**Crystals of space group P-3m1 compared by refractive index, elastic constant C12, longitudinal speed of sound and Poisson's ratio**

The table lists the refractive index, elastic constant C12, longitudinal speed of sound and Poisson's ratio of 16 crystals of space group P-3m1, calculated with PBEsol in Quantum ESPRESSO.

| crystal | long-wavelength refractive index | C12 (GPa) | longitudinal speed of sound (km/s) | Poisson's ratio |
|---|---|---|---|---|
| Li6NCl3 | 1.887 | 23.3 | 6.25 | 0.212 |
| Ba3SeS2 | 2.278 | 24.7 | 4.08 | 0.264 |
| SrCa2Se3 | 2.390 | 25.7 | 4.71 | 0.232 |
| Sr3SeS2 | 2.247 | 25.9 | 4.81 | 0.234 |
| SrCa2S3 | 2.258 | 30.3 | 5.99 | 0.228 |
| SrCa2As2 | 2.738 | 32.6 | 4.39 | 0.268 |
| SrCa2P2 | 2.634 | 36.2 | 5.23 | 0.269 |
| SrCa2N2 | 2.478 | 53.8 | 5.52 | 0.308 |
| Cd2HgF6 | 1.792 | 84.7 | 4.35 | 0.388 |
| MgCd2F6 | 1.635 | 88.3 | 5.11 | 0.381 |
| ZnCd2F6 | 1.703 | 94.3 | 4.82 | 0.406 |
| Be2CdN2 | 2.745 | 95.1 | 6.90 | 0.329 |
| La2O3 | 2.203 | 130.9 | 5.19 | 0.342 |
| Sc2Ga3InN6 | 3.026 | 140.7 | 7.38 | 0.284 |
| Y2O3 | 2.120 | 149.5 | 6.23 | 0.348 |
| Hf2CN4 | 2.534 | 165.4 | 5.17 | 0.412 |

Of all crystals in the table, Hf2CN4 has the highest Poisson's ratio, at 0.412. Li6NCl3 has the lowest, at 0.212. Crystals with a higher elastic constant C12 mostly also have a higher Poisson's ratio. One exception is Sc2Ga3InN6. Its elastic constant C12 is higher than that of Cd2HgF6 (140.7 GPa against 84.7 GPa), but its Poisson's ratio, 0.284, is lower than that of Cd2HgF6, 0.388. Of the crystals in the table, 3 contain fluorine. Their mean Poisson's ratio is 0.392, while that of the others is 0.287.